Table of maximum atomic spin moment and maximum gap near the Fermi level for point defects in crystals that contain indium

Listed below are the maximum atomic spin moment and maximum gap near the Fermi level of 8 point defects in crystals that contain indium, each computed at the PBE+D3(BJ) level with SIESTA 5.4.2. Prior to these calculations, the structures were relaxed with PBE.

| crystal | crystal structure | defect | max. spin moment of an atom (μB) | max. gap near the Fermi level (eV) |
|---|---|---|---|---|
| AlInO3 | R3c | Al vacancy, cell of 39 atoms | 0.4 | 2.19 |
| AlInS3 | R32 | Zn-doped, cell of 30 atoms | 0.1 | 1.38 |
| ZnIn2S4 | spinel | Zn-on-In antisite, cell of 28 atoms | 0.1 | 1.09 |
| InBiSe3 | – | In vacancy, sheet, cell of 19 atoms | 0.4 | 0.94 |
| GaInCdO4 | Imma | In vacancy, cell of 27 atoms | 0.5 | 0.81 |
| Al2Ga3InN6 | P3m1 | Ga vacancy (site 2 of 3), cell of 35 atoms | 0.7 | 0.57 |
| AlGaIn2N4 | Pm | Ga vacancy, cell of 31 atoms | 0.6 | 0.52 |
| AlGaInN3 | P3m1 | N interstitial, cell of 37 atoms | 0.5 | 0.43 |

With 2.19 eV, the Al vacancy in AlInO3 showed the largest maximum gap near the Fermi level of all entries. At the other end, the maximum gap near the Fermi level of the N interstitial in AlGaInN3 was 0.43 eV. In most cases, a larger maximum gap near the Fermi level was accompanied by a smaller maximum atomic spin moment. For the Al vacancy in AlInO3 and the Zn-on-In antisite in ZnIn2S4, the relation was reversed: the Al vacancy in AlInO3 had the larger maximum gap near the Fermi level (2.19 eV, compared with 1.09 eV), yet its maximum atomic spin moment (0.4 μB) was larger than that of the Zn-on-In antisite in ZnIn2S4 (0.1 μB). The 4 crystals that contain gallium had a mean maximum gap near the Fermi level of 0.58 eV, compared with 1.40 eV for the remainder.